Here 8 point defects in crystals that contain ruthenium are compared by their defect formation energy, outward shift of the neighbours, density of states near the Fermi level and maximum shift of a host atom, each value calculated with PBE as implemented in GPAW.

| crystal | crystal structure | defect | defect formation energy (eV) | mean outward shift of neighbours (Å) | DOS within 0.4 eV of the Fermi level (states/eV per atom) | max. shift of a host atom (Å) |
|---|---|---|---|---|---|---|
| NbRu6Mo | P4/mmm | Nb vacancy, +2% biaxial strain in the (001) plane, cell of 31 atoms | 4.4 | -0.05 | 1.2 | 0.091 |
| TaRu3 | Cu3Au type | Ru-on-Ta antisite, cell of 32 atoms | 0.5 | -0.06 | 1.1 | 0.057 |
| GaRu | CsCl type | Ga vacancy, cell of 31 atoms | 2.5 | 0.01 | 1.0 | 0.059 |
| LaAlRu | Imma | Al-on-Ru antisite, +2.25% biaxial strain in the (001) plane, cell of 24 atoms | 0.6 | 0.07 | 0.7 | 0.261 |
| CaRu2Ge2 | I4/mmm | Ca-on-Ru antisite, cell of 25 atoms | 2.0 | 0.25 | 0.6 | 0.247 |
| LaRu2Si2 | I4/mmm | Si-on-Ru antisite, cell of 25 atoms | 1.9 | 0.10 | 0.6 | 0.120 |
| LaAl2Ru2B | P4/mmm | B vacancy, cell of 23 atoms | 1.8 | 0.08 | 0.6 | 0.110 |
| Al2CoRu | Heusler | Al-on-Co antisite, cell of 32 atoms | 0.6 | 0.11 | 0.3 | 0.111 |

If the rows are compared pairwise, the one with the higher density of states near the Fermi level usually has the smaller outward shift of the neighbours. Against the tendency, the Nb vacancy in NbRu6Mo combines a higher density of states near the Fermi level than the Ru-on-Ta antisite in TaRu3 (1.2 states/eV per atom against 1.1 states/eV per atom) with an outward shift of the neighbours that is larger (-0.05 Å against -0.06 Å).